Table of density, volume per atom and lattice parameter c for crystals of space group I-4 that contain selenium

Listed are 6 crystals of space group I-4 that contain selenium with their density, volume per atom and lattice parameter c, as calculated by PBEsol in CP2K. The column of mean atomic mass is derived from the chemical formula alone.

```
crystal     density (g/cm³)  volume per atom (Å³)  c (Å)  mean atomic mass (u)
HfZnCu2Se4              6.3                 22.74  11.40                 85.86
HgAl2Se4                5.3                 25.74  10.85                 81.49
Cu2ZnSnSe4              5.6                 23.30  11.42                 78.38
Al2CdSe4                4.5                 25.70  10.82                 68.89
ZnAl2Se4                4.3                 23.95  10.90                 62.18
LiZnPSe4                4.1                 24.39   9.45                 59.88
```

Crystals with a higher mean atomic mass tend to have a higher density as well, though not without exceptions. One departure from this is found for HgAl2Se4 compared with Cu2ZnSnSe4. The mean atomic mass is higher for HgAl2Se4 (81.49 u against 78.38 u), but the density is lower (5.3 g/cm³ against 5.6 g/cm³). For HgAl2Se4, heavier atoms are found than for Cu2ZnSnSe4, yet a lower density. More room is taken up per atom in HgAl2Se4, 25.74 Å³ against 23.30 Å³, which fully explains this because density is mean atomic mass over volume per atom. At the ends of the range of the density stand HfZnCu2Se4 (6.3 g/cm³) and LiZnPSe4 (4.1 g/cm³).